For 7 crystals of space group P1, the effective electron mass and effective hole mass were calculated with the unnamed code at the r2SCAN level and are given in the table. Structural relaxation had been carried out beforehand with PBE. The mean atomic mass given in the table is obtained from the formula, not from the calculations.

```
crystal        electron mass (mₑ)  mean atomic mass (u)  hole mass (mₑ)
Sc2GaInO6                     0.4                 37.04             2.6
Mg2Zn2Si4P3N5                 0.6                 28.42             1.8
Y2AlGa2InN6                   0.4                 45.26             1.5
Mg2Zn2Si4P5N3                 0.3                 30.54             0.8
Al3GaIn2N6                    0.2                 38.70             0.6
Al3Ga2InAs6                   0.1                 65.40             0.2
Al5Ga4In3As12                 0.1                 69.06             0.2
```

For most crystals in the table, a larger effective hole mass corresponds to a larger effective electron mass. This does not hold for Sc2GaInO6 and Mg2Zn2Si4P3N5: Sc2GaInO6 has the larger effective hole mass of the two, 2.6 mₑ compared with 1.8 mₑ, while its effective electron mass of 0.4 mₑ is smaller than the 0.6 mₑ of Mg2Zn2Si4P3N5. The 4 crystals that contain aluminium have a mean effective electron mass of 0.2 mₑ. For the others, the mean is 0.4 mₑ.